Minimum direct gap and mean nearest-neighbour distance of crystals that contain sodium: calculated values

Please find below the minimum direct gap and mean nearest-neighbour distance of 13 crystals that contain sodium, which I calculated with vdW-DF-C09 in SIESTA. Unlike the other columns, the mean atomic mass is taken from the formula rather than from the calculations.

| crystal | mean atomic mass (u) | minimum direct gap (eV) | mean nearest-neighbour distance (Å) |
|---|---|---|---|
| Na2Mg2SbP (P4mm) | 41.2 | 0.85 | 2.816 |
| BaNa2SiTe4 (I-42m) | 90.2 | 1.03 | 2.789 |
| Na2NbBiO6 (R3) | 44.4 | 1.21 | 2.064 |
| NaBiSe2 (R-3m) | 97.5 | 1.29 | 2.977 |
| NaAg3I4 (P-43m) | 106.8 | 1.92 | 2.852 |
| NaScTi2O6 (P4/mmm) | 26.0 | 1.94 | 2.050 |
| NaLaTi2O6 (P4/mmm) | 35.4 | 2.19 | 2.082 |
| NaTi2BiO6 (P4/mmm) | 42.4 | 2.33 | 2.082 |
| NaTaO3 (cubic perovskite) | 50.4 | 2.98 | 2.140 |
| NaBrF6 (R-3) | 27.1 | 3.32 | 2.019 |
| NaN3 (C2/m) | 16.3 | 4.30 | 1.515 |
| NaCl (rock salt) | 29.2 | 5.23 | 2.805 |
| NaPF6 (Fm-3m) | 21.0 | 7.08 | 1.708 |

There is a general tendency for the mean nearest-neighbour distance to be larger where the mean atomic mass is higher. This does not hold for Na2NbBiO6 and NaCl. The mean atomic mass of Na2NbBiO6 is higher, at 44.4 u against 29.2 u, but its mean nearest-neighbour distance is smaller, at 2.064 Å against 2.805 Å. Of the crystals in the table, NaBiSe2 has the largest mean nearest-neighbour distance, at 2.977 Å, and NaN3 has the smallest mean nearest-neighbour distance, at 1.515 Å.